## Calculated mean nearest-neighbour distance, minimum direct gap and density of crystals of space group I4/mmm that contain chlorine

In VASP 6.6.1, with PBEsol, the mean nearest-neighbour distance, minimum direct gap and density were calculated for 9 crystals of space group I4/mmm that contain chlorine, and the table reports the results.

```
crystal        mean nearest-neighbour distance (Å)  minimum direct gap (eV)  density (g/cm³)
Cs2Sr2BrCl5                                  3.054                     4.66              3.2
K2MgCl4                                      2.637                     5.11              2.2
Cs2SnPbBr2Cl4                                3.020                     0.85              4.1
Cs2Pb2BrCl5                                  3.053                     1.68              4.3
Cd4CCl4                                      2.556                     1.11              5.9
Ba3In2Cl2O5                                  2.440                     2.27              5.9
K3BrCl2                                      3.130                     4.67              2.3
Ca2ZnCl2O2                                   2.314                     3.08              3.7
Li3ICl2                                      2.495                     4.78              3.0
```

Where the minimum direct gap is larger, the density is usually lower. With a minimum direct gap of 2.27 eV, Ba3In2Cl2O5 exceeds Cs2SnPbBr2Cl4 (0.85 eV) in this respect, yet the density of Ba3In2Cl2O5, 5.9 g/cm³, is higher than that of Cs2SnPbBr2Cl4, 4.1 g/cm³. The minimum direct gap ranges from 0.85 eV for Cs2SnPbBr2Cl4 to 5.11 eV for K2MgCl4.